## Substitution energy and change in volume per atom of arsenic-doped crystals

For 10 arsenic-doped crystals, substitution energy and change in volume per atom as calculated with PET-MAD-S 1.6 using UPET.

| crystal | crystal structure | defect | substitution energy (eV) | change in volume (%) |
|---|---|---|---|---|
| ThSb2 | Cmme | As-doped, +1.5% biaxial strain in the (110) plane, cell of 24 atoms | −0.41 | −0.6 |
| PdS | NiAs type | As-doped, +2% biaxial strain in the (0001) plane, cell of 36 atoms | −0.26 | 0.4 |
| SrCuSb | P6_3/mmc | As-doped, cell of 24 atoms | −0.22 | −1.8 |
| Ga2InSb3 | P3m1 | As-doped, cell of 24 atoms | −0.10 | −1.8 |
| Si3Sn | R3 | As-doped, cell of 24 atoms | −0.01 | −1.7 |
| SiGe | wurtzite | As-doped, cell of 36 atoms | 0.19 | 0.0 |
| TaSi2 | P6_222 | As-doped, cell of 27 atoms | 0.38 | 0.7 |
| LaIrP | I4_1md | As-doped, cell of 30 atoms | 0.46 | 0.7 |
| Zn5CdS6 | P3m1 | As-doped, cell of 36 atoms | 2.29 | 0.8 |
| MoN | P6_3/mmc | As-doped, cell of 32 atoms | 3.09 | 2.2 |

Crystals with a higher substitution energy mostly have a larger change in volume per atom. Against the trend, As-doped Si3Sn has a higher substitution energy than As-doped PdS, −0.01 eV against −0.26 eV, while its change in volume per atom of −1.7 % is smaller than the 0.4 % of As-doped PdS. Averaged over the 3 crystals that contain antimony, change in volume per atom is −1.4 %. The remaining crystals average 0.4 %.